With MS2 in GPAW, the density, band gap and volume per atom were calculated for 17 crystals that contain aluminium. The results are listed in the table. The mean atomic mass was not calculated here. It is given by the chemical formula alone.

| crystal | structure | density (g/cm³) | mean atomic mass (u) | band gap (eV) | volume per atom (Å³) |
|---|---|---|---|---|---|
| Al3As2P | I-4m2 | 3.277 | 43.63 | 1.8 | 22.10 |
| LiAlC | half-Heusler | 2.595 | 15.31 | 1.0 | 9.80 |
| YScAl2N4 | P4mm | 4.598 | 30.48 | 0.5 | 11.01 |
| Al2GaP3 | I-4m2 | 2.913 | 36.10 | 2.0 | 20.58 |
| Al2Au | antifluorite | 7.659 | 83.64 | 0.0 | 18.14 |
| AlGaAg2Te4 | I-4 | 5.725 | 102.86 | 1.0 | 29.83 |
| AlGaSbP | P3m1 | 4.186 | 62.36 | 0.0 | 24.74 |
| Al3As2P | P3m1 | 3.276 | 43.63 | 1.7 | 22.11 |
| ScAl3N4 | P-43m | 3.303 | 22.74 | 3.5 | 11.43 |
| AlIr | CsCl type | 13.615 | 109.60 | 0.0 | 13.37 |
| AlIn2P3 | I-4m2 | 4.074 | 58.26 | 1.8 | 23.75 |
| GaAlSb2 | P3m1 | 4.893 | 85.06 | 0.5 | 28.87 |
| Al2InAsP2 | P3m1 | 3.706 | 50.94 | 1.0 | 22.83 |
| LiHfAlPd | F-43m | 8.563 | 79.71 | 0.8 | 15.46 |
| AlCuPd2 | P4/mmm | 9.347 | 75.84 | 0.0 | 13.47 |
| AlGa5As6 | P31m | 4.972 | 68.76 | 1.0 | 22.96 |
| LiZrAlPd | F-43m | 6.078 | 57.89 | 0.8 | 15.82 |

The density ranges from 2.595 g/cm³ for LiAlC to 13.615 g/cm³ for AlIr. The density and the mean atomic mass tend to rise together. A higher density is mostly found with a higher mean atomic mass.

One exception is AlCuPd2 compared with AlGaAg2Te4: AlCuPd2 has the higher density of the two (9.347 g/cm³ against 5.725 g/cm³), yet its mean atomic mass is lower (75.84 u against 102.86 u). In AlGaAg2Te4, the atoms are heavier on average than in AlCuPd2. They also take up more room, with 29.83 Å³ per atom against 13.47 Å³. Because density is mean atomic mass divided by volume per atom, this larger volume makes AlGaAg2Te4 the less dense of the two. YScAl2N4 and Al2InAsP2 form a further exception. Density: 4.598 g/cm³ for YScAl2N4, 3.706 g/cm³ for Al2InAsP2. So the higher density belongs to YScAl2N4. Mean atomic mass: 30.48 u for YScAl2N4, 50.94 u for Al2InAsP2. Against the tendency, the mean atomic mass of YScAl2N4 is lower. Why is Al2InAsP2 less dense than YScAl2N4 despite heavier atoms? The volume per atom is 22.83 Å³ for Al2InAsP2 and 11.01 Å³ for YScAl2N4. Density equals the mean atomic mass divided by this volume, so the larger volume of Al2InAsP2 explains the result.